Listed below are 6 point defects in crystals that contain chlorine with their distance to the site's neighbours and maximum atomic spin moment. The values were calculated in GPAW 26.7.0 at the PBE level.

| crystal | crystal structure | defect | mean distance to neighbours (Å) | max. spin moment of an atom (μB) |
|---|---|---|---|---|
| Na4AgCl5 | Immm | S-doped, cell of 30 atoms | 2.78 | 0.208 |
| CsTlBrCl | P4mm | Cd-doped, cell of 32 atoms | 2.69 | 0.225 |
| Cs2InAgCl6 | Fm-3m | 16.7% Se | 2.62 | 0.335 |
| MgZnCl4 | – | 16.7% Cu, sheet | 2.48 | 0.529 |
| FePCl | Pmn2_1 | 25% S | 2.32 | 0.580 |
| TiCl3 | – | 25% Pb, sheet | 2.88 | 0.685 |

Sorting the crystals by maximum atomic spin moment did not bring the distances to the site's neighbours into any clear order. The distance to the site's neighbours ranged from 2.32 Å for FePCl with 25% S to 2.88 Å for TiCl3 with 25% Pb.